## Crystals of the Cu3Au type and their calculated elastic constant C12, lattice parameter a, Grüneisen parameter and heat capacity at 300 K

Listed here are 14 crystals of the Cu3Au type together with their elastic constant C12, lattice parameter a, Grüneisen parameter and heat capacity at 300 K, which were computed with PET-OMAD-S using UPET.

| crystal | C12 (GPa) | a (Å) | Grüneisen parameter at 300 K | isobaric heat capacity at 300 K (J/(K·mol of atoms)) |
|---|---|---|---|---|
| Ni3Si | 185 | 3.46 | 2.1 | 22.8 |
| ScAl3 | 45 | 4.07 | 1.7 | 22.8 |
| HfAl3 | 84 | 4.06 | 2.0 | 23.3 |
| VZn3 | 100 | 3.76 | 1.5 | 23.7 |
| Ni3Sn | 131 | 3.68 | 1.9 | 23.9 |
| MgPd3 | 136 | 3.91 | 1.7 | 23.9 |
| ScPd3 | 120 | 3.95 | 1.7 | 24.2 |
| TiPd3 | 140 | 3.87 | 2.6 | 24.4 |
| Cu3Pt | 164 | 3.67 | 2.4 | 24.4 |
| NiMo3 | 246 | 3.83 | 3.4 | 24.5 |
| YPd3 | 108 | 4.06 | 2.2 | 24.7 |
| LuPt3 | 154 | 4.03 | 2.3 | 24.9 |
| ZrHg3 | 89 | 4.36 | 2.5 | 25.4 |
| CaPb3 | 35 | 4.86 | 2.1 | 25.7 |

In general, a larger lattice parameter a goes along with a lower elastic constant C12 in this set. LuPt3 and VZn3 go against this: LuPt3 has the larger lattice parameter a of the two (4.03 Å against 3.76 Å), yet its elastic constant C12 is higher (154 GPa against 100 GPa).

Although the lattice parameter a of ScAl3 (4.07 Å) is almost equal to that of LuPt3 (4.03 Å), their elastic constants C12 differ markedly, at 45 GPa and 154 GPa. For the 3 crystals that contain nickel, the mean lattice parameter a comes to 3.66 Å, and for the others to 4.05 Å.